### Crystals that contain silicon: mean nearest-neighbour distance and minimum direct gap

To get a feel for how such data can be read, we start from a table of 10 crystals that contain silicon. Their mean nearest-neighbour distance and minimum direct gap were calculated with PBE+rVV10L in VASP. The mean atomic mass in the table is not a result of the calculations. It follows directly from the chemical formula.

```
crystal,structure,mean nearest-neighbour distance (Å),mean atomic mass (u),minimum direct gap (eV)
Si2CO6,C2,1.4938,18.2,6.222
TiSiO4,F-43m,1.6607,23.3,4.239
HfSiO4,F-43m,1.6822,45.1,4.601
Si5GeN8,I-4,1.7558,23.2,3.696
ZrHfSiGeO8,I-4m2,1.7698,41.5,4.706
Si2GeSnO8,Cmm2,1.8276,31.3,2.171
Si5GeN8,F-43m,1.8434,23.2,3.487
SiC,P6_3mc,1.8918,20.0,3.301
Si5Ge,P3m1,2.3695,35.5,1.332
Si5Ge3,P3m1,2.4018,44.8,0.344
```

Of all the crystals listed, Si5Ge3 has the largest mean nearest-neighbour distance (2.4018 Å) and Si2CO6 the smallest (1.4938 Å). As a rule of thumb for this table, a larger minimum direct gap mostly comes with a smaller mean nearest-neighbour distance, even if not every pair of crystals follows it. We should not expect the rule to hold for every pair. For ZrHfSiGeO8 and TiSiO4, the minimum direct gap values are 4.706 eV and 4.239 eV, so ZrHfSiGeO8 has the larger one, but the mean nearest-neighbour distance values are 1.7698 Å and 1.6607 Å, and the mean nearest-neighbour distance of ZrHfSiGeO8 is larger.